### Crystals that contain zinc: effective hole mass and band gap

Here you will find calculated values of the effective hole mass and band gap for 6 crystals that contain zinc. The calculations were done with rSCAN in GPAW. The crystal structures had been relaxed with PBEsol before these calculations were made. Unlike the other columns, the mean atomic mass was not calculated but taken from the formula of each crystal.

```
crystal     structure  mean atomic mass (u)  hole mass (mₑ)  band gap (eV)
ZnCdTe2         P-4m2                 108.2            0.22           1.41
Zn4Te3S         P-43m                  84.5            0.25           1.53
MgZnCd2Te4       Pmm2                 103.1            0.28           1.72
MgZnCd2Te4       P3m1                 103.1            0.30           1.52
Zn3SeS2          P3m1                  56.5            0.37           2.15
MgZnO2           R-3m                  30.4            1.10           3.36
```

Crystals with a larger effective hole mass mostly have a larger band gap as well, though not in every case. MgZnCd2Te4 (P3m1) and Zn4Te3S go against this tendency. The effective hole mass of MgZnCd2Te4 (P3m1) (0.30 mₑ) is larger than that of Zn4Te3S (0.25 mₑ), yet its band gap (1.52 eV) is smaller than the band gap of Zn4Te3S (1.53 eV). Of all crystals in the table, MgZnO2 has the largest effective hole mass (1.10 mₑ) and ZnCdTe2 the smallest (0.22 mₑ).